The table below lists the effective electron mass, band gap and formation energy of 9 crystals of space group Cm that contain oxygen, as I calculated them with PBEsol in VASP.

| crystal | electron mass (mₑ) | band gap (eV) | formation energy (eV/atom) |
|---|---|---|---|
| Mg2GeSe2O2 | 0.27 | 0.63 | -1.4580 |
| Mg2ZnCd2O5 | 0.19 | 0.82 | -1.7695 |
| TaIn2SbO8 | 0.28 | 1.44 | -1.8781 |
| HfIn4Si2GeO14 | 0.34 | 2.47 | -2.2378 |
| Ta2NbAsO10 | 1.00 | 2.30 | -2.4002 |
| Ta2NbPO10 | 1.01 | 2.17 | -2.6115 |
| LaSc3Bi2O9 | 0.92 | 2.28 | -2.7114 |
| Ta4Nb2O15 | 1.79 | 2.78 | -2.8220 |
| ZrHf2GeO8 | 0.98 | 3.61 | -3.0632 |

Of the crystals listed, Mg2GeSe2O2 has the highest formation energy (-1.4580 eV/atom) and ZrHf2GeO8 the lowest formation energy (-3.0632 eV/atom). Where the formation energy is higher, the band gap tends to be smaller. The tendency does not hold for HfIn4Si2GeO14 and Ta2NbPO10. The formation energy of HfIn4Si2GeO14 is higher (-2.2378 eV/atom against -2.6115 eV/atom), but its band gap (2.47 eV) is larger than that of Ta2NbPO10 (2.17 eV). Whether all of these crystals can actually be made is not settled by calculations like these, and some exist only on paper.